The following table gathers 8 sheets that contain selenium, together with their band gap and electron affinity as calculated at the LDA level in GPAW 26.7.0. All calculations start from structures that were relaxed with r2SCAN+D3(BJ) in a previous step.

| crystal | form | band gap (eV) | electron affinity (eV) |
|---|---|---|---|
| ZrHfSe3S | 2 layers | 0.4 | 5.50 |
| PtSeS | 4 layers | 0.3 | 5.46 |
| BiSbSe3 | 2 layers | 0.3 | 5.34 |
| PtSnSe2S2 | 3 layers | 0.9 | 5.06 |
| ZrSe3 | single layer | 0.4 | 4.99 |
| Sb2TeSe2 | parallel, Se over Te | 0.5 | 4.78 |
| GaSe | 4 layers | 1.1 | 4.37 |
| AlSe | 2 layers | 1.3 | 3.83 |

On the whole, the electron affinity falls as the band gap rises: where the band gap is larger, the electron affinity is usually smaller. You can see an exception in ZrHfSe3S and BiSbSe3: ZrHfSe3S has the larger band gap of the two, 0.4 eV compared with 0.3 eV, and still its electron affinity (5.50 eV) is larger than that of BiSbSe3 (5.34 eV).